In the table, 8 point defects in crystals that contain sulfur are listed together with their change in volume per atom and distance to the site's neighbours, obtained from SevenNet-0 calculations performed in SevenNet.

| crystal | crystal structure | defect | change in volume (%) | mean distance to neighbours (Å) |
|---|---|---|---|---|
| NbPbS2 | P6_3/mmc | Te-doped, cell of 32 atoms | 1.58 | 2.7534 |
| BaAg2SnS4 | I222 | Bi-doped, cell of 32 atoms | 1.28 | 2.6307 |
| MgCdS2 | R-3m | Al-doped, cell of 28 atoms | -1.19 | 2.4980 |
| Zn3CdSeS3 | P3m1 | Al-doped, +3% biaxial strain in the (0001) plane, cell of 32 atoms | 0.15 | 2.3235 |
| Sr3Sc2Cu2S2O5 | I4/mmm | Se-doped, cell of 28 atoms | 1.20 | 2.6099 |
| NaBiSeS | R3m | Zn-doped, cell of 28 atoms | 0.74 | 2.8490 |
| Mg2SnPb3S6 | P3m1 | Te-doped, cell of 36 atoms | 1.73 | 3.1281 |
| CdS | wurtzite | P-doped, cell of 36 atoms | 0.44 | 2.5072 |

When the crystals are compared in pairs, the one with the larger change in volume per atom usually also has the larger distance to the site's neighbours. This does not hold for Bi-doped BaAg2SnS4 compared with Zn-doped NaBiSeS. With a larger change in volume per atom, 1.28 % versus 0.74 %, Bi-doped BaAg2SnS4 nonetheless has a smaller distance to the site's neighbours, 2.6307 Å versus 2.8490 Å. Of the crystals listed, Te-doped Mg2SnPb3S6 has the largest change in volume per atom, 1.73 %, and Al-doped MgCdS2 has the smallest change in volume per atom, -1.19 %.